On the volume per atom, band gap and minimum optical phonon frequency of crystals that contain sulfur

The table below lists the volume per atom, band gap and minimum optical phonon frequency of 10 crystals that contain sulfur. All values were calculated with r2SCAN using the unnamed plane-wave code.

```
crystal,volume per atom (Å³),band gap (eV),min. optical phonon at Γ (cm⁻¹)
Hg3S2Cl2 (I2_13),26.48,2.446,26.1
Sn4S5 (I4/m),24.48,0.000,58.3
CaLa2S4 (I-42d),23.58,2.536,80.9
AlGaIn2S4 (I-42m),23.39,0.168,-65.1
Th2SN2 (I4/mmm),19.76,2.347,40.8
Li2BeSnS4 (I-4),19.72,3.036,127.1
ZnCu2SiS4 (Pmn2_1),17.92,1.787,65.6
LiScS2 (R-3m),17.92,1.873,180.3
ZrS (NiAs type),17.72,0.000,171.2
Be2GaCuS4 (I-42m),16.43,2.482,125.8
```

The largest volume per atom in the table is found for Hg3S2Cl2 (26.48 Å³), and the smallest volume per atom for Be2GaCuS4 (16.43 Å³). Crystals with a larger volume per atom tend to have a lower minimum optical phonon frequency.

An exception is provided by LiScS2 and Be2GaCuS4. The volume per atom is larger for LiScS2, at 17.92 Å³ compared with 16.43 Å³, yet the minimum optical phonon frequency of LiScS2 is higher, at 180.3 cm⁻¹ compared with 125.8 cm⁻¹. The comparison of CaLa2S4 with AlGaIn2S4 is instructive. With a volume per atom of 23.58 Å³ and 23.39 Å³, respectively, the two are almost alike in this respect, but their minimum optical phonon frequencies of 80.9 cm⁻¹ and -65.1 cm⁻¹ are clearly distinct.

In the table, imaginary phonon frequencies are listed as negative values, and any such value indicates that the structure is not stable in the form considered.